This table holds calculated Young's modulus and density for 7 crystals that contain vanadium. The calculations used PET-OMat-S as implemented in UPET.

```
crystal            Young's modulus (GPa)  density (g/cm³)
NbVP2 (Imm2)                         260              5.8
VNi2 (Immm)                          213              8.2
Ti2V2NiSi3 (Pm)                      207              5.1
Sr2NbVO6 (P4/mmm)                    197              5.3
Lu2VAsO8 (I-4m2)                     152              6.5
Zr2V3Zn (R-3m)                        81              6.7
ZrVSe4 (P4/mmm)                       26              5.7
```

The highest Young's modulus belongs to NbVP2, at 260 GPa. The lowest Young's modulus belongs to ZrVSe4, at 26 GPa. No clear relation between the Young's modulus and the density is seen in this table. Calculations of this kind say nothing about synthesis. Some of the crystals listed exist only on paper.